# Crystals of two elements: shortest interatomic distances

With PBEsol in the unnamed plane-wave code, the shortest interatomic distances were calculated for 18 crystals of two elements. The table collects the results. The column for mean atomic mass comes straight from the formula of each crystal, not from the calculations.

| crystal | structure | shortest distance (Å) | mean atomic mass (u) |
|---|---|---|---|
| Rb3Bi | P6/mmm | 3.606 | 116.35 |
| CdI2 | CdI2 type | 2.946 | 122.07 |
| PbS | zinc blende | 2.833 | 119.63 |
| InPt3 | Cu3Au type | 2.824 | 175.01 |
| ZrOs | CsCl type | 2.812 | 140.73 |
| BiPd | NiAs type | 2.810 | 157.70 |
| ZrRh3 | Cu3Au type | 2.762 | 99.99 |
| PdSb | NiAs type | 2.742 | 114.09 |
| MgSe | rock salt | 2.725 | 51.64 |
| NiBi3 | Pnma | 2.608 | 171.41 |
| MoSi2 | I4/mmm | 2.580 | 50.71 |
| Fe3Ge | P6_3/mmc | 2.466 | 60.04 |
| PtS | P4_2/m | 2.304 | 113.57 |
| HfO2 | fluorite | 2.184 | 70.16 |
| GaN | NiAs type | 2.127 | 41.87 |
| AlN | P6_3/mmc | 1.906 | 20.49 |
| Ga2O3 | C2/m | 1.839 | 37.49 |
| Co4N | Pm-3m | 1.835 | 49.95 |

At the top end of the shortest interatomic distance range stands Rb3Bi with 3.606 Å. The bottom end is Co4N with 1.835 Å. Sorting by shortest interatomic distance brings out a trend: the mean atomic mass is mostly higher where the shortest interatomic distance is larger, even if not in every case. Not every pair follows this. Rb3Bi has a larger shortest interatomic distance than NiBi3, 3.606 Å against 2.608 Å, yet its mean atomic mass is lower: 116.35 u against 171.41 u. With a shortest interatomic distance of 2.725 Å against 2.304 Å for PtS, MgSe has the larger shortest interatomic distance of the two. Here too the tendency fails, since the mean atomic mass of MgSe (51.64 u) is lower than that of PtS (113.57 u). Averaged over the 3 crystals that contain nitrogen, the shortest interatomic distance is 1.956 Å, against 2.669 Å for the rest.